Computed values: maximum atomic spin moment and maximum gap near the Fermi level of point defects in crystals that contain nitrogen

Below are 7 point defects in crystals that contain nitrogen. For each, the maximum atomic spin moment and maximum gap near the Fermi level were calculated. The calculations used LDA in VASP. Relaxation of the structures was done first, with HSE06.

| crystal | crystal structure | defect | max. spin moment of an atom (μB) | max. gap near the Fermi level (eV) |
|---|---|---|---|---|
| Si2N2O | Cmc2_1 | far pair of Nb dopants, cell of 40 atoms | 0.75 | 2.579 |
| Si3N4 | P31c | Ag-doped, cell of 56 atoms | 0.23 | 3.234 |
| Mg2AsN3 | Cmc2_1 | Se-doped, cell of 48 atoms | 0.21 | 1.647 |
| MgGeN2 | Pna2_1 | Bi-doped, cell of 32 atoms | 0.17 | 1.419 |
| CN | Pnnm | Ga-doped, cell of 64 atoms | 0.15 | 2.841 |
| BeSiN2 | Pna2_1 | S-doped, cell of 64 atoms | 0.14 | 3.611 |
| Mg2PN3 | Cmc2_1 | Se-doped, cell of 36 atoms | 0.13 | 2.425 |

For S-doped BeSiN2, the maximum gap near the Fermi level is 3.611 eV. No other crystal here reaches that. At the other end stands Bi-doped MgGeN2, with 1.419 eV. The maximum atomic spin moment and the maximum gap near the Fermi level are not clearly related here. The mean maximum gap near the Fermi level is 1.830 eV for the 3 crystals that contain magnesium. It is 3.066 eV for the remaining ones.